Results for crystals that contain strontium: density of states near the Fermi level and net spin moment per atom

For 6 crystals that contain strontium, the density of states near the Fermi level and net spin moment per atom given here were obtained from calculations with BLYP, performed in SIESTA. Structural relaxation preceded these calculations and was performed with PBE. Unlike the other quantities, the mean atomic mass is determined by the formula alone and was not calculated.

| crystal | structure | mean atomic mass (u) | DOS within 0.2 eV of the Fermi level (states/eV per atom) | net moment per atom (μB) |
|---|---|---|---|---|
| SrCaVO4 | I4mm | 34.7 | 0.3 | 0.12 |
| SrMgVO4 | I4mm | 32.4 | 0.3 | 0.12 |
| SrHfTi2O6 | R32 | 45.8 | 0.4 | 0.15 |
| Sr2RuSnO6 | I4/m | 49.1 | 0.4 | 0.20 |
| SrVZnO4 | I4mm | 38.3 | 0.5 | 0.11 |
| SrCr2As2 | I4/mmm | 68.3 | 0.7 | 0.00 |

A higher density of states near the Fermi level is, for the most part, accompanied by a higher mean atomic mass. SrVZnO4 and Sr2RuSnO6 do not follow the tendency. The density of states near the Fermi level is 0.5 states/eV per atom for SrVZnO4 and 0.4 states/eV per atom for Sr2RuSnO6, so higher for SrVZnO4, while the mean atomic mass of SrVZnO4 (38.3 u) is lower than that of Sr2RuSnO6 (49.1 u). Taken as a group, the 3 crystals that contain vanadium reach a mean density of states near the Fermi level of 0.4 states/eV per atom. The mean for the rest of the table is 0.5 states/eV per atom.